The 9 crystals of space group Cm in the table below are compared by their maximum zone-centre phonon frequency without LO shift and effective hole mass. Every entry is a calculated value, obtained with PBE as implemented in VASP.

<table>
<tr><th>crystal</th><th>max. phonon at Γ, no LO shift (cm⁻¹)</th><th>hole mass (mₑ)</th></tr>
<tr><td>ZnCdHgS3</td><td>295.0</td><td>0.216</td></tr>
<tr><td>Mg2CdHgTe4</td><td>247.6</td><td>0.233</td></tr>
<tr><td>Al2GaIn2P5</td><td>415.5</td><td>0.249</td></tr>
<tr><td>Al4As3P</td><td>401.6</td><td>0.257</td></tr>
<tr><td>BiSb3Te5Se</td><td>164.5</td><td>0.264</td></tr>
<tr><td>AlGa2P2N</td><td>644.7</td><td>0.502</td></tr>
<tr><td>Ti2SnPb3O9</td><td>796.6</td><td>0.674</td></tr>
<tr><td>AlBN2</td><td>1119.5</td><td>0.820</td></tr>
<tr><td>ScBN2</td><td>1716.8</td><td>1.057</td></tr>
</table>

Among these crystals, ScBN2 has the largest effective hole mass, at 1.057 mₑ, and ZnCdHgS3 the smallest, at 0.216 mₑ. As a rule, though not without exceptions, the effective hole mass rises with the maximum zone-centre phonon frequency without LO shift. The trend fails for ZnCdHgS3 against BiSb3Te5Se: ZnCdHgS3 leads in maximum zone-centre phonon frequency without LO shift (295.0 cm⁻¹ against 164.5 cm⁻¹), but its effective hole mass is smaller (0.216 mₑ against 0.264 mₑ). The 3 crystals that contain nitrogen have a mean effective hole mass of 0.793 mₑ, the others one of 0.316 mₑ.